We look at 9 crystals of space group Amm2 that contain oxygen in this table. The columns hold the lattice parameter b and density. Every value was calculated with the unnamed plane-wave code using r2SCAN+D3(BJ)-ATM.

| crystal | b (Å) | density (g/cm³) |
|---|---|---|
| RbTaO3 | 5.724 | 7.93 |
| Ba2HfTiO6 | 5.831 | 7.18 |
| K2TaBiO6 | 5.771 | 6.92 |
| Ba2TiSnO6 | 5.781 | 6.60 |
| Ba3ZrTi2O9 | 5.729 | 6.15 |
| NaLaZr2O6 | 5.767 | 5.24 |
| SrCaTi2O6 | 5.482 | 4.54 |
| Zr3TiN4O2 | 5.577 | 4.06 |
| ZrTi3N4O2 | 5.400 | 3.60 |

A rough rule holds in this set. A higher density tends to come with a larger lattice parameter b. Treat it as a tendency only. Not every pair follows the trend. For RbTaO3 the density is 7.93 g/cm³ and the lattice parameter b is 5.724 Å. For Ba2TiSnO6 they are 6.60 g/cm³ and 5.781 Å. So RbTaO3 has the higher density, but its lattice parameter b is smaller. Compare two groups. Group one: the 3 crystals that contain barium, with a mean lattice parameter b of 5.780 Å. Group two: the rest, with 5.620 Å. Which crystal has the largest lattice parameter b? It is Ba2HfTiO6, at 5.831 Å. The smallest belongs to ZrTi3N4O2, at 5.400 Å.